### Mean nearest-neighbour distance and maximum atomic spin moment across crystals of three elements

This table covers 21 crystals of three elements. Their mean nearest-neighbour distance and maximum atomic spin moment were calculated in VASP at the SCAN level. The mean atomic mass column is taken from the formulas rather than computed.

```
crystal	structure	mean nearest-neighbour distance (Å)	max. spin moment of an atom (μB)	mean atomic mass (u)
NbV3O8	Cmmm	1.9417	1.4	31.14
NbVO4	P-4m2	1.9724	1.8	34.64
EuGeN2	P3m1	1.9942	6.5	63.15
SrRuO3	I4/mcm	2.0985	1.4	47.34
LaFeO3	cubic perovskite	2.1031	3.7	48.55
Ti3VN4	Pm-3m	2.1132	1.7	31.32
FeCoB	Fmmm	2.1221	2.4	41.86
EuSnN2	P3m1	2.1461	6.4	74.67
BaRuO3	cubic perovskite	2.1724	1.4	57.28
TaRuC2	P4/mmm	2.1863	0.7	76.51
ZrVN2	P4/mmm	2.2182	1.9	42.55
MnFe2Si	Heusler	2.3916	2.8	48.68
MnCoNi6	R-3m	2.4053	3.7	58.25
Fe2Ni9Pt	P4/mmm	2.4649	3.1	69.58
EuNi2As2	I4/mmm	2.4963	6.5	83.84
NiCuIr	P3m1	2.5011	0.8	104.82
CdCo2Ge	Heusler	2.5854	1.1	75.73
Ti2MnOs	Heusler	2.6150	1.0	85.23
Li2GdIn	Heusler	2.9635	7.0	71.49
KMnSb	P4/nmm	3.0258	4.2	71.93
PrMg2Cd	Heusler	3.1414	2.2	75.48
```

Comparing mean nearest-neighbour distance with maximum atomic spin moment across the table reveals no clear pattern. For EuSnN2 and TaRuC2, the mean nearest-neighbour distance barely differs (2.1461 Å, 2.1863 Å), while the maximum atomic spin moment does (6.4 μB, 0.7 μB). The largest maximum atomic spin moment in the table belongs to Li2GdIn (7.0 μB), the smallest to TaRuC2 (0.7 μB).